# Table of mean nearest-neighbour distance, density and formation energy for crystals of space group Imma

The mean nearest-neighbour distance, density and formation energy of 12 crystals of space group Imma follow. They were calculated with MACE 0.3.16, using MACE-MPA-0.

```
crystal   mean nearest-neighbour distance (Å)  density (g/cm³)  formation energy (eV/atom)
AlBiO3                                 2.0392             8.41                      −2.207
HfSnO4                                 2.1183             6.34                      −2.490
PbTiO3                                 2.1262             8.02                      −2.435
PdPbO2                                 2.1473             8.89                      −0.933
BaZrO3                                 2.2790             5.96                      −3.381
MgZnGeS4                               2.4357             3.45                      −0.604
HfSnS4                                 2.5701             4.92                      −0.953
SrRuSe3                                2.6328             6.14                      −0.733
InCu                                   2.6452             8.14                       0.097
BaSnS3                                 2.6888             4.52                      −0.998
HfSnSe4                                2.7129             6.09                      −0.818
GeSn3Se4                               2.8096             5.71                      −0.366
```

There is a positive tendency. Where the mean nearest-neighbour distance is larger, the formation energy is mostly higher too. Compare BaSnS3 and MgZnGeS4. The mean nearest-neighbour distance of BaSnS3 is larger: 2.6888 Å against 2.4357 Å. But its formation energy is lower: −0.998 eV/atom against −0.604 eV/atom.